**Table: volume per atom and density for crystals of two elements**

The table lists volume per atom and density for 12 crystals of two elements, calculated with rSCAN in VASP. Unlike the other values, the mean atomic mass follows directly from the formula.

| crystal | mean atomic mass (u) | volume per atom (Å³) | density (g/cm³) |
|---|---|---|---|
| CoO (rock salt) | 37 | 9.27 | 6.7 |
| YC2 (P6/mmm) | 38 | 10.78 | 5.8 |
| SnO2 (rutile) | 50 | 12.03 | 6.9 |
| V3Ge (Pm-3n) | 56 | 13.25 | 7.1 |
| VCu (CsCl type) | 57 | 12.62 | 7.5 |
| NiCu (R-3m) | 61 | 10.84 | 9.4 |
| Mg3Sb2 (P-3m1) | 63 | 26.19 | 4.0 |
| InO (I4/mmm) | 65 | 18.24 | 6.0 |
| PdTe (NiAs type) | 117 | 21.75 | 8.9 |
| CdTe (wurtzite) | 120 | 35.41 | 5.6 |
| PbSb (I-4m2) | 164 | 31.21 | 8.8 |
| YPt3 (Cu3Au type) | 169 | 17.21 | 16.3 |

A higher mean atomic mass mostly goes with a larger volume per atom. Exceptions exist, among them YPt3 and Mg3Sb2. The mean atomic mass of YPt3 is higher (169 u versus 63 u), while its volume per atom is smaller (17.21 Å³ versus 26.19 Å³). Of all entries, CoO shows the smallest volume per atom, 9.27 Å³, and CdTe the largest volume per atom, 35.41 Å³.